Effective electron mass and mean nearest-neighbour distance computed for crystals that contain cadmium

We calculated the effective electron mass and mean nearest-neighbour distance of 11 crystals that contain cadmium with PBE, using GPAW. The results are listed below.

| crystal | structure | electron mass (mₑ) | mean nearest-neighbour distance (Å) |
|---|---|---|---|
| MgCdWMoO8 | P2 | 1.90 | 1.8921 |
| VAlCd4O8 | P2/m | 0.56 | 2.0157 |
| RbKCd2F6 | Fm-3m | 0.44 | 2.4205 |
| NbAlCd2S6 | R3 | 0.33 | 2.4125 |
| Mg2ZnCdO4 | P4mm | 0.24 | 2.1108 |
| ZnCdSnO4 | Pmma | 0.15 | 2.0550 |
| ZnBeCdTe3 | P3m1 | 0.10 | 2.5932 |
| BeCd3Te2Se2 | P3m1 | 0.08 | 2.6005 |
| Zn3CdO4 | Cm | 0.08 | 2.0238 |
| Zn3CdTe4 | Amm2 | 0.07 | 2.6932 |
| ZnCd3Se4 | P-43m | 0.06 | 2.5670 |

The mean nearest-neighbour distance ranges from 1.8921 Å for MgCdWMoO8 to 2.6932 Å for Zn3CdTe4. There is a tendency for the effective electron mass to be smaller when the mean nearest-neighbour distance is larger. RbKCd2F6 and Zn3CdO4 go against this tendency. RbKCd2F6 has the larger mean nearest-neighbour distance (2.4205 Å against 2.0238 Å), yet its effective electron mass is larger: 0.44 mₑ against 0.08 mₑ.